# Electron affinity and ionisation energy of sheets that contain selenium

Below are electron affinity and ionisation energy for 11 sheets that contain selenium. The values were computed with PBE, using VASP 6.6.1. The calculations use structures relaxed earlier with PBEsol.

| crystal | electron affinity (eV) | ionisation energy (eV) |
|---|---|---|
| Sn2SeS | 3.21 | 4.2 |
| W2MoSe6 | 3.53 | 5.1 |
| GeSnSb4Te2Se6 | 4.74 | 5.2 |
| Sb2Se3 | 4.82 | 5.4 |
| Sn3Se2S4 | 5.12 | 6.1 |
| ZrHf2SeS5 | 5.14 | 6.1 |
| ZrHfSeS3 | 5.16 | 6.0 |
| Zr2SeS3 | 5.27 | 6.0 |
| VSe2 | 5.35 | 5.4 |
| TiSeS | 5.70 | 6.2 |
| ZnSeO4 | 6.20 | 7.9 |

As a tendency, electron affinity is larger in crystals whose ionisation energy is higher. The tendency does not hold for Sn3Se2S4 and VSe2. Although the ionisation energy of Sn3Se2S4 (6.1 eV) is higher than that of VSe2 (5.4 eV), its electron affinity (5.12 eV) is smaller than that of VSe2 (5.35 eV).